Calculated minimum direct gap and effective electron mass of crystals that contain oxygen

This table lists the minimum direct gap and effective electron mass of 18 crystals that contain oxygen, which I calculated with r2SCAN+rVV10 in VASP. The geometries were relaxed with r2SCAN in a separate step before I ran these calculations. The mean atomic mass is not a result of the calculations. It follows directly from each formula.

\begin{tabular}{lrrrr}
\hline
crystal & structure & minimum direct gap (eV) & electron mass (mₑ) & mean atomic mass (u) \\
\hline
KHf2AlO6 & Amm2 & 3.53 & 0.50 & 51.9 \\
ZrTiGe2O6 & P4/mmm & 1.89 & 0.30 & 38.0 \\
Mg2ZnCdO4 & P4/mmm & 2.94 & 0.23 & 36.3 \\
Hf2SnO6 & P-3m1 & 3.64 & 0.61 & 63.5 \\
Zr3GeO8 & Pmmm & 1.92 & 0.38 & 39.5 \\
KLaSn2O6 & I-42m & 2.41 & 0.33 & 51.1 \\
Al2CO & P-4m2 & 1.74 & 0.28 & 20.5 \\
Sr2HfTiO6 & Pmm2 & 3.08 & 1.33 & 49.8 \\
Zr3HfO8 & P1 & 4.58 & 1.95 & 48.3 \\
ZrSiPb2O6 & Amm2 & 2.72 & 0.31 & 63.0 \\
LaTaO4 & Cmc2\_1 & 3.93 & 1.51 & 64.0 \\
TaAl2BiO8 & P2 & 2.06 & 0.64 & 47.7 \\
Ca2ZrTiO6 & P4/mmm & 2.96 & 0.64 & 31.5 \\
ScTaSiGeO8 & I-4m2 & 4.59 & 2.04 & 37.9 \\
ZnSiO3 & Imm2 & 3.22 & 0.36 & 28.3 \\
Zr2HfGeO8 & Amm2 & 3.22 & 0.63 & 46.8 \\
CsLaSn2O6 & P4/mmm & 1.98 & 0.21 & 60.5 \\
La2YAlO6 & P4/mmm & 2.25 & 0.66 & 49.0 \\
\hline
\end{tabular}

On the whole, a larger effective electron mass goes with a larger minimum direct gap in this table. Compare La2YAlO6 with ZnSiO3. With 0.66 mₑ against 0.36 mₑ, La2YAlO6 has a larger effective electron mass, yet its minimum direct gap of 2.25 eV is smaller than the 3.22 eV of ZnSiO3. For TaAl2BiO8 I get an effective electron mass of 0.64 mₑ and for Zr2HfGeO8 one of 0.63 mₑ, nearly the same. The minimum direct gap, however, is 2.06 eV for TaAl2BiO8 and 3.22 eV for Zr2HfGeO8.